Calculated mean nearest-neighbour distance and degree of spin polarisation near the Fermi level for crystals that contain molybdenum

Below are the mean nearest-neighbour distance and degree of spin polarisation near the Fermi level of 10 crystals that contain molybdenum. All values were calculated with r2SCAN using the unnamed plane-wave code.

| crystal | structure | mean nearest-neighbour distance (Å) | degree of spin polarisation (%) |
|---|---|---|---|
| Al3Mo | Cu3Au type | 2.77 | 9.4 |
| Fe3Mo3Sn2 | P-6m2 | 2.62 | 16.2 |
| NbCo6Mo | P4/mmm | 2.53 | 53.0 |
| Co9Mo | P-6m2 | 2.45 | 54.5 |
| ZrTiMo2N4 | P3m1 | 2.15 | 11.0 |
| Ba2FeMoO6 | Fm-3m | 2.15 | 100.0 |
| Ba2CoMoO6 | Fm-3m | 2.13 | 100.0 |
| Sr2CrMoO6 | Fm-3m | 2.11 | 100.0 |
| MoSnO4 | Cmmm | 2.03 | 99.9 |
| NiMoO3 | R-3 | 1.96 | 76.6 |

Averaged over the 5 crystals that contain oxygen, the degree of spin polarisation near the Fermi level is 95.3 %. For the rest it is 28.8 %. The table shows a tendency for a higher degree of spin polarisation near the Fermi level to go along with a smaller mean nearest-neighbour distance. One exception is Ba2FeMoO6: its degree of spin polarisation near the Fermi level is higher than that of NiMoO3 (100.0 % against 76.6 %), yet its mean nearest-neighbour distance is larger (2.15 Å against 1.96 Å).

These results do not establish that all of the crystals can be made, and some exist only on paper.